The table below lists the density, band gap and lattice parameter a of 7 crystals of space group P6_422. I calculated all values with LDA in VASP.

| crystal | density (g/cm³) | band gap (eV) | a (Å) |
|---|---|---|---|
| SnO2 | 3.76 | 2.0 | 5.928 |
| GeO2 | 3.60 | 3.3 | 5.335 |
| SiO2 | 2.44 | 5.4 | 5.054 |
| NbSi2 | 5.77 | 0.0 | 4.762 |
| WSi2 | 10.07 | 0.0 | 4.563 |
| CrSi2 | 5.25 | 0.3 | 4.345 |
| CO2 | 3.08 | 6.3 | 4.220 |

If I sort the table by lattice parameter a, SnO2 comes out on top at 5.928 Å and CO2 at the bottom at 4.220 Å. In this table I find no clear connection between the lattice parameter a and the density. The 4 crystals that contain oxygen average 5.134 Å in lattice parameter a. The remaining ones average 4.557 Å.